This table holds minimum direct gaps for 13 crystals of space group Pm. The calculations used HSE06 as implemented in VASP 6.6.1. All crystal structures had been relaxed with PBE before these calculations. The mean atomic mass was not computed. It is taken from each formula.

```
crystal	mean atomic mass (u)	minimum direct gap (eV)
ScAlGa2N4	33.4	3.8
YAl2BN4	26.2	3.3
ScGa2InN4	44.4	2.6
ZrHfTi2O8	41.1	4.5
Al2BAsN4	24.5	3.3
In8As7P	92.1	0.3
Al8As7P	48.2	2.1
Ga8As7P	69.6	1.2
TaV2SbO10	40.3	3.1
TaV2BiO10	46.6	1.8
AlGaIn2N4	47.8	1.9
Zn2Hg2SeS3	88.4	1.0
YScAl2N4	30.5	3.8
```

Across the table, the minimum direct gap ranges from 0.3 eV for In8As7P to 4.5 eV for ZrHfTi2O8. Crystals with a larger minimum direct gap mostly have a lower mean atomic mass. Not all crystals follow this. ZrHfTi2O8 has a larger minimum direct gap than YAl2BN4, 4.5 eV against 3.3 eV. Its mean atomic mass, 41.1 u, is still higher than the 26.2 u of YAl2BN4. The series Al8As7P 2.1 eV, Ga8As7P 1.2 eV, In8As7P 0.3 eV shows the minimum direct gap decreasing steadily down the group.